**Progress table: minimum direct gap, ionisation energy and electron affinity of films with (010) faces**

So far I have finished 16 films with (010) faces. The table shows their minimum direct gap, ionisation energy and electron affinity, all calculated with LDA in GPAW. All structures were relaxed beforehand with r2SCAN, and I kept them fixed for the calculations reported here.

```
crystal            crystal structure              film  minimum direct gap (eV)  ionisation energy (eV)  electron affinity (eV)
AlB3P2N2(010)                     Cm             7.6 Å                      1.0                   5.087                     4.3
MgHf2O5(010)                    Cmcm            10.3 Å                      3.4                   7.363                     4.0
Mg5ZnO6(010)                    Cmmm            12.7 Å                      3.5                   4.703                     2.3
Al4Sb2AsP(010)                    Cm             4.1 Å                      1.9                   5.531                     3.7
MgZn2CdS4(010)                    Cm             9.8 Å                      2.3                   6.411                     4.2
TiSiO4(010)                   Pmc2_1            15.3 Å                      2.9                   6.531                     3.6
PbF2(010)                       Pnma             9.6 Å                      4.1                   6.163                     2.1
Si4GeSn(010)                    Imm2  12.0 Å, H-capped                      0.5                   4.135                     3.6
Ga3In3Sb2As4(010)                 Cm            12.8 Å                      0.5                   4.702                     4.2
Ga3AlN4(010)                      Cm             4.7 Å                      1.4                   5.795                     4.4
CaC2(010)                       C2/c             8.2 Å                      2.0                   5.589                     3.6
Bi2O3(010)                    P2_1/c             8.1 Å                      2.6                   5.051                     2.6
SiGe5(010)                      Imm2   6.1 Å, H-capped                      1.5                   4.662                     3.4
PbSO3(010)                    P2_1/m             5.4 Å                      3.2                   6.139                     2.9
Al2InSb3(010)                   Imm2            13.3 Å                      1.0                   4.749                     4.1
Si3Ge(010)                    Pmc2_1   6.7 Å, H-capped                      1.0                   4.699                     3.7
```

I see a general tendency for a higher ionisation energy to go with a larger minimum direct gap. The trend does not hold for Ga3AlN4(010) and Mg5ZnO6(010). Although the ionisation energy of Ga3AlN4(010) is higher (5.795 eV compared with 4.703 eV), its minimum direct gap of 1.4 eV is smaller than the 3.5 eV of Mg5ZnO6(010).